# Results for films that contain magnesium: work function and mean nearest-neighbour distance

Calculated values of work function and mean nearest-neighbour distance are reported here for 13 films that contain magnesium. All calculations used LDA as implemented in SIESTA.

```json
[
  {"crystal": "Mg3Ag3Au2(0001)", "crystal structure": "–", "film": "10 Å, Mg at the surface", "work function (eV)": 4.0, "mean nearest-neighbour distance (Å)": 2.807},
  {"crystal": "MgAl2Cu(001)", "crystal structure": "–", "film": "14 Å, Al at the surface", "work function (eV)": 4.2, "mean nearest-neighbour distance (Å)": 2.514},
  {"crystal": "Mg2Al5Ni7(110)", "crystal structure": "–", "film": "14 Å, Mg at the surface", "work function (eV)": 3.8, "mean nearest-neighbour distance (Å)": 2.418},
  {"crystal": "Ca3Mg2N10(100)", "crystal structure": "–", "film": "9 Å, Mg at the surface", "work function (eV)": 3.1, "mean nearest-neighbour distance (Å)": 1.623},
  {"crystal": "Mg2Al3CdCu2(001)", "crystal structure": "–", "film": "14 Å, Cd at the surface", "work function (eV)": 4.0, "mean nearest-neighbour distance (Å)": 2.540},
  {"crystal": "Mg2Al3Cu2Ge(001)", "crystal structure": "–", "film": "14 Å, Ge at the surface", "work function (eV)": 4.7, "mean nearest-neighbour distance (Å)": 2.498},
  {"crystal": "MgAu(110)", "crystal structure": "CsCl type", "film": "11.5 Å", "work function (eV)": 4.1, "mean nearest-neighbour distance (Å)": 2.765},
  {"crystal": "Mg2ZnSnO4(001)", "crystal structure": "–", "film": "12 Å, Sn at the surface", "work function (eV)": 4.3, "mean nearest-neighbour distance (Å)": 2.084},
  {"crystal": "MgCdAg2(110)", "crystal structure": "Heusler", "film": "4.7 Å", "work function (eV)": 4.0, "mean nearest-neighbour distance (Å)": 2.807},
  {"crystal": "Mg3Ni2O5(110)", "crystal structure": "–", "film": "7 Å, Ni at the surface", "work function (eV)": 5.8, "mean nearest-neighbour distance (Å)": 2.005},
  {"crystal": "MgZnPd2(101)", "crystal structure": "–", "film": "9 Å, Mg at the surface", "work function (eV)": 4.0, "mean nearest-neighbour distance (Å)": 2.558},
  {"crystal": "Mg2TiAl3Cu2(001)", "crystal structure": "–", "film": "14 Å, Ti at the surface", "work function (eV)": 2.4, "mean nearest-neighbour distance (Å)": 2.526},
  {"crystal": "Li5Mg6Al9(100)", "crystal structure": "–", "film": "10 Å, Mg at the surface", "work function (eV)": 3.4, "mean nearest-neighbour distance (Å)": 2.785}
]
```

Within this set, mean nearest-neighbour distance does not follow work function in any clear way.